## Computed ionisation energy, electron affinity and band gap across films that contain oxygen

Collected here are the ionisation energy, electron affinity and band gap of 7 films that contain oxygen, as obtained from revPBE calculations in VASP. Before these calculations, all structures were relaxed with PBEsol.

| crystal | crystal structure | film | ionisation energy (eV) | electron affinity (eV) | band gap (eV) |
|---|---|---|---|---|---|
| LaTaO4(001) | P2_1/c | 3.8 Å | 5.8 | 1.5 | 4.246 |
| CaLi2SiO4(100) | I-42m | 12.6 Å | 6.7 | 2.6 | 4.085 |
| YAlO3(100) | Pnma | 10.7 Å | 6.1 | 2.5 | 3.644 |
| HfSnO4(010) | P2_1/m | 6.9 Å | 6.6 | 3.8 | 2.873 |
| HfSiO4(010) | Cmmm | 6.5 Å | 7.2 | 5.1 | 2.121 |
| GaInO3(0001) | R-3 | 18.8 Å | 6.0 | 4.2 | 1.812 |
| TiO2(001) | rutile | 7.4 Å | 5.5 | 3.9 | 1.589 |

- HfSiO4(010) has the largest electron affinity in the table, 5.1 eV, and LaTaO4(001) the smallest electron affinity, 1.5 eV.
- Where the band gap is larger, the electron affinity is mostly smaller.
- HfSiO4(010) and TiO2(001) run against this tendency: the band gap of HfSiO4(010) is larger (2.121 eV against 1.589 eV), yet its electron affinity is larger (5.1 eV against 3.9 eV).